Computed mean nearest-neighbour distance and net spin moment per atom for sheets that contain chlorine

For 9 sheets that contain chlorine, the table gives the mean nearest-neighbour distance and net spin moment per atom as PBEsol calculations in SIESTA 5.4.2 yield them.

| crystal | mean nearest-neighbour distance (Å) | net moment per atom (μB) |
|---|---|---|
| VClO | 2.0820 | 0.667 |
| CoCl2 | 2.3903 | 0.998 |
| VCrCl6 | 2.3310 | 0.625 |
| NiCl2 | 2.3698 | 0.667 |
| CaCuCl4 | 2.4668 | 0.167 |
| FeCl3 | 2.3765 | 1.250 |
| CrCl3 | 2.3257 | 0.750 |
| FeCl2 | 2.4327 | 1.333 |
| CoBrCl | 2.4340 | 1.000 |

- FeCl2 has the largest net spin moment per atom in the table, 1.333 μB, and CaCuCl4 the smallest, 0.167 μB.
- The mean nearest-neighbour distance and the net spin moment per atom show no clear relation in this table.
- NiCl2 and FeCl3 have nearly the same mean nearest-neighbour distance, 2.3698 Å and 2.3765 Å, but their net spin moment per atom differs clearly: 0.667 μB against 1.250 μB.